What follows is a table of 11 crystals of space group I-4. The Poisson's ratio, longitudinal speed of sound, Grüneisen parameter and electronic permittivity given for each were calculated in VASP 6.6.1 with PBEsol.

```
crystal     Poisson's ratio  longitudinal speed of sound (km/s)  Grüneisen parameter at 300 K  electronic relative permittivity
Ca2WMoO8             0.3195                                 4.9                           1.2                             4.022
SrW2PbO8             0.3279                                 3.9                           1.3                             4.368
BaMo2PbO8            0.3512                                 4.1                           1.6                             4.497
ZrHfGe2O8            0.3169                                 7.0                           1.0                             4.823
CaMo2PbO8            0.3237                                 4.6                           1.4                             4.825
AlGaCdS4             0.2678                                 4.5                           0.6                             5.732
InPS4                0.2496                                 3.5                           0.6                             5.943
Li2AlGaTe4           0.3176                                 3.2                           0.6                             6.936
AlInCdSe4            0.2664                                 3.4                           0.6                             7.340
Li2GaInTe4           0.3209                                 3.0                           0.6                             7.460
ZnAlInSe4            0.2666                                 3.7                           0.6                             7.497
```

The longitudinal speed of sound tends to run against the electronic permittivity. Crystals whose electronic permittivity is higher mostly show a lower longitudinal speed of sound, though not in every case. One departure from the rule is found in CaMo2PbO8, whose electronic permittivity of 4.825 is higher than the 4.368 of SrW2PbO8, while its longitudinal speed of sound of 4.6 km/s is higher than the 3.9 km/s of SrW2PbO8. Averaged over the 5 crystals that contain oxygen, the longitudinal speed of sound comes to 4.9 km/s, compared with 3.5 km/s for the rest. A similar electronic permittivity does not mean a similar longitudinal speed of sound, as ZrHfGe2O8 and CaMo2PbO8 show. Their electronic permittivity is 4.823 and 4.825, their longitudinal speed of sound 7.0 km/s and 4.6 km/s.